### Table of c-axis Drude plasma energy and Young's modulus for crystals of space group P4/mmm that contain niobium

For 14 crystals of space group P4/mmm that contain niobium, the table lists c-axis Drude plasma energy and Young's modulus as calculated at the r2SCAN level in the unnamed plane-wave code.

| crystal | c-axis Drude plasma energy (eV) | Young's modulus (GPa) |
|---|---|---|
| TiNbCN | 7.6 | 491.3 |
| HfNbCN | 7.3 | 464.2 |
| NbMo3 | 7.6 | 282.4 |
| Nb2RuMo | 4.4 | 260.0 |
| TaNbRu2 | 5.2 | 241.7 |
| NbMo | 6.6 | 208.1 |
| NbAl2Ir | 3.8 | 206.4 |
| TaNbW2 | 8.1 | 195.3 |
| TaNb2Ru3 | 4.9 | 175.2 |
| HfNbGe2 | 4.8 | 159.7 |
| Nb2CuRu | 3.2 | 134.3 |
| NbCu2Ir | 3.9 | 133.8 |
| TaNb | 7.3 | 109.9 |
| Nb3W | 8.1 | 95.7 |

The Young's modulus and the c-axis Drude plasma energy do not follow each other in any clear way here. Taking only the 4 crystals that contain ruthenium, the mean c-axis Drude plasma energy is 4.4 eV, compared with 6.5 eV for all other entries. With Young's modulus values of 208.1 GPa and 206.4 GPa, NbMo and NbAl2Ir are almost equal in this respect, yet their c-axis Drude plasma energy differs clearly: 6.6 eV against 3.8 eV.